### Calculated values of Poisson's ratio and Young's modulus for elemental crystals

Using UPET, PET-OMAD-S calculations were carried out for 13 elemental crystals. The table holds their calculated Poisson's ratio and Young's modulus.

```
crystal	structure	Poisson's ratio	Young's modulus (GPa)
Cr	bcc	0.333	248
Cu	fcc	0.347	139
Ge	P6_3/mmc	0.218	102
Al	fcc	0.302	97
Hf	fcc	0.375	82
Nb	bcc	0.428	63
Bi	Pm-3m	0.306	54
Sb	P6/mmm	0.395	41
In	Cmce	0.348	36
Pb	fcc	0.403	23
Ca	bcc	0.310	20
Sr	bcc	0.218	20
Li	bcc	0.387	9
```

No clear relation between the Young's modulus and the Poisson's ratio appeared in this table. The highest Young's modulus in the table belonged to Cr (248 GPa), the lowest to Li (9 GPa).